This memo reports density and volume per atom for 8 crystals that contain yttrium. All values come from PBE calculations in VASP.

```
crystal           density (g/cm³)  volume per atom (Å³)
Y2O3 (P6/mmm)               4.004                  18.7
Y4As2Te3 (P-43m)            4.292                  38.2
YAlGa2N4 (Pm)               4.975                  13.0
NdY (R-3m)                  5.761                  33.6
YAgO2 (P-6m2)               5.821                  16.3
YCo2B2 (I4/mmm)             6.409                  11.8
Y4InPd4Bi (P4/m)            8.059                  22.8
Y2CuAu (Heusler)            8.139                  22.4
```

- At 8.139 g/cm³, the density of Y2CuAu is the highest in the set. Y2O3 has the lowest, 4.004 g/cm³.
- The density gives no useful indication of the volume per atom here.
- The density follows from two numbers: the mean atomic mass and the volume per atom. Dividing the first, in u, by the second, in Å³, and multiplying by 1.6605 yields g/cm³.
- The density hardly separates NdY (5.761 g/cm³) from YAgO2 (5.821 g/cm³), while the volume per atom does: 33.6 Å³ against 16.3 Å³.